The table below gives the band gap, density and volume per atom for 9 crystals of space group P6_3mc. All numbers come from MS2 calculations run in GPAW 26.7.0.

| crystal | band gap (eV) | density (g/cm³) | volume per atom (Å³) |
|---|---|---|---|
| KSnAs | 0.8 | 4.114 | 31.31 |
| HfC | 0.0 | 11.043 | 14.32 |
| KSnP | 1.3 | 3.567 | 29.29 |
| SnC | 0.8 | 6.801 | 15.96 |
| ZnS | 2.5 | 4.124 | 19.62 |
| KSnSb | 0.6 | 4.276 | 36.19 |
| GeC | 2.2 | 5.854 | 12.01 |
| LuAuGe | 0.0 | 12.712 | 19.36 |
| SiSn | 0.8 | 4.506 | 27.05 |

When the density is higher, the volume per atom is usually smaller. The trend does not hold for LuAuGe and GeC. LuAuGe has a density of 12.712 g/cm³, while GeC has 5.854 g/cm³. However, LuAuGe has a volume per atom of 19.36 Å³, which is larger than the 12.01 Å³ of GeC.

The atoms of LuAuGe take up more room than those of GeC. Even so, LuAuGe is the denser crystal. Its mean atomic mass is 148.19 u, against 42.32 u for GeC. Since density is mass per volume, this difference in mass explains the result. In the series KSnP 29.29 Å³, KSnAs 31.31 Å³, KSnSb 36.19 Å³, one element is replaced by the next one down its group. Each step increases the volume per atom.